Table of maximum gap near the Fermi level and maximum atomic spin moment, point defects in crystals that contain cobalt

The table lists maximum gap near the Fermi level and maximum atomic spin moment for 9 point defects in crystals that contain cobalt, calculated with PBE in Quantum ESPRESSO 7.5.

```
crystal     crystal structure                               defect  max. gap near the Fermi level (eV)  max. spin moment of an atom (μB)
Li4CoCuO4                P2/m  Co-on-Cu antisite, cell of 40 atoms                               0.209                               1.0
CoNiC2O6                  R-3           Cu-doped, cell of 40 atoms                               0.345                               2.5
MnCoF4                   Cmm2  Mn-on-Co antisite, cell of 24 atoms                               0.766                               4.2
BeCo2O3                  Imm2         Be vacancy, cell of 29 atoms                               0.229                               2.1
Li2NbCo3O8             P6_3mc  Nb-on-Co antisite, cell of 28 atoms                               0.480                               2.4
Na3CoO3                 I-43m           Sn-doped, cell of 28 atoms                               0.692                               2.5
CoNiF4                   Cmmm  Co-on-Ni antisite, cell of 24 atoms                               0.469                               2.5
CoCO3                    R-3c     C interstitial, cell of 41 atoms                               0.623                               2.3
Sr2LiCoN2            P4_2/mnm           Na-doped, cell of 24 atoms                               0.395                               1.5
```

- The Mn-on-Co antisite in MnCoF4 has the largest maximum atomic spin moment, 4.2 μB. The Co-on-Cu antisite in Li4CoCuO4 has the smallest, 1.0 μB.
- A larger maximum gap near the Fermi level generally goes with a larger maximum atomic spin moment, though not in every case.
- The C interstitial in CoCO3 and Cu-doped CoNiC2O6 break the pattern. Maximum gap near the Fermi level: 0.623 eV for the C interstitial in CoCO3, 0.345 eV for Cu-doped CoNiC2O6. Maximum atomic spin moment: 2.3 μB for the C interstitial in CoCO3, 2.5 μB for Cu-doped CoNiC2O6, so the maximum atomic spin moment of the C interstitial in CoCO3 is smaller.